### Computed shear modulus, formation energy and transverse speed of sound for crystals of space group Cm that contain sulfur

In this table, 12 crystals of space group Cm that contain sulfur appear with their shear modulus, formation energy and transverse speed of sound. None of the numbers were measured. All were calculated with MACE-MPA-0 in MACE 0.3.16.

```
crystal      shear modulus (GPa)  formation energy (eV/atom)  transverse speed of sound (km/s)
Cu2HgSnSe3S                   18                     −0.2906                              1.72
ZnHg3Se2S2                    16                     −0.3028                              1.51
CdCu2SnSe3S                   18                     −0.3911                              1.85
Cd6TeSe4S                     14                     −0.6070                              1.62
Zn3Cd5S8                      20                     −0.6959                              2.15
Zn4Cd2Se3S3                   22                     −0.6966                              2.16
Li4SiGeS6                     16                     −0.9833                              2.73
Hf5Se3S                       42                     −1.0298                              2.03
Zr2V2SeS7                     20                     −1.0906                              2.30
Zn6TeSO4                      31                     −1.1487                              2.36
Zr2Hf2SeS7                    24                     −1.5104                              2.21
La4S5O                        21                     −2.3992                              2.13
```

The highest formation energy in the table belongs to Cu2HgSnSe3S, at −0.2906 eV/atom, and the lowest to La4S5O, at −2.3992 eV/atom. Sorting by formation energy brings out a trend: the transverse speed of sound is mostly lower where the formation energy is higher, even if not in every case. Against this tendency, Li4SiGeS6 has a higher formation energy than La4S5O (−0.9833 eV/atom against −2.3992 eV/atom) but a higher transverse speed of sound (2.73 km/s against 2.13 km/s).